# Table: density of states near the Fermi level and Fermi velocity of crystals that contain tantalum

The table lists density of states near the Fermi level and Fermi velocity for 12 crystals that contain tantalum, calculated with LDA (VWN) in FLEUR MaX-R8.1. Relaxation was done separately, with PBEsol, ahead of these calculations. Only the mean atomic mass is not computed here. It is derived from the formula.

```
crystal     structure  mean atomic mass (u)  DOS within 0.2 eV of the Fermi level (states/eV per atom)  mean Fermi velocity (×10⁵ m/s)
TiTaN2          P-6m2                 64.21                                                      0.439                             3.9
TiTaSi2         P-6m2                 71.25                                                      0.429                             6.4
TaNbC2           R-3m                 74.47                                                      0.337                             7.5
ZrTaCN            R3m                 74.55                                                      0.298                             7.6
TiTaCu2          Pmmm                 88.98                                                      0.934                             4.0
HfTaC2           R-3m                 95.87                                                      0.280                             7.4
TaN         rock salt                 97.48                                                      0.414                             9.6
TaCoNiRu         Pmmm                 99.91                                                      0.997                             2.8
TiTaMo2          P4mm                105.18                                                      1.001                             4.6
TaGe      zinc blende                126.79                                                      0.846                             3.8
TaMo        CsCl type                138.45                                                      0.580                             8.2
Ta3Zn            Pmm2                152.06                                                      0.909                             3.0
```

TaN has the highest Fermi velocity (9.6 ×10⁵ m/s), TaCoNiRu the lowest (2.8 ×10⁵ m/s). Crystals with a higher density of states near the Fermi level mostly have a lower Fermi velocity. Not every pair follows this. For TaN the density of states near the Fermi level is 0.414 states/eV per atom, for HfTaC2 it is 0.280 states/eV per atom, yet the Fermi velocity of TaN, at 9.6 ×10⁵ m/s, is higher than the 7.4 ×10⁵ m/s of HfTaC2. TaGe and TiTaMo2 give one more exception. Although the density of states near the Fermi level of TiTaMo2 is higher (1.001 states/eV per atom compared with 0.846 states/eV per atom), the Fermi velocity of TiTaMo2 is higher: 4.6 ×10⁵ m/s compared with 3.8 ×10⁵ m/s for TaGe. Mean Fermi velocity: 7.5 ×10⁵ m/s for the 3 crystals that contain carbon, 5.1 ×10⁵ m/s for the rest.